For 10 crystals that contain lead, the table gives the effective hole mass and effective electron mass, as calculated with LDA in SIESTA 5.4.2. All structures were first relaxed with PBE. The mean atomic mass is not a calculated result. It follows from the formula.

```
crystal	structure	hole mass (mₑ)	electron mass (mₑ)	mean atomic mass (u)
HgSnPb4Se6	P-3m1	0.231	0.128	135.16
HgSnPb4S6	P-3m1	0.273	0.160	111.70
Cs2GePbI6	P4/mmm	0.105	0.164	130.71
Cs2GePbCl6	P4/mmm	0.159	0.265	75.84
HfTiPb2O6	P4/mmm	0.452	0.269	73.68
HfPbO3	P4/mbm	1.039	0.286	86.74
Rb2SrPbBr6	P2_1/c	0.500	0.374	94.52
Pb8Te3Se4S	P3m1	0.841	0.406	149.27
Nb2Pb2O7	Fd-3m	1.788	0.919	64.75
HfPbO3	Cm	0.861	1.391	86.74
```

Of all entries, HfPbO3 (Cm) has the largest effective electron mass and HgSnPb4Se6 the smallest: 1.391 mₑ and 0.128 mₑ. The effective electron mass tends to be larger where the effective hole mass is larger. An exception: the effective hole mass of HgSnPb4Se6 is larger than that of Cs2GePbI6 (0.231 mₑ against 0.105 mₑ), but its effective electron mass is smaller (0.128 mₑ against 0.164 mₑ).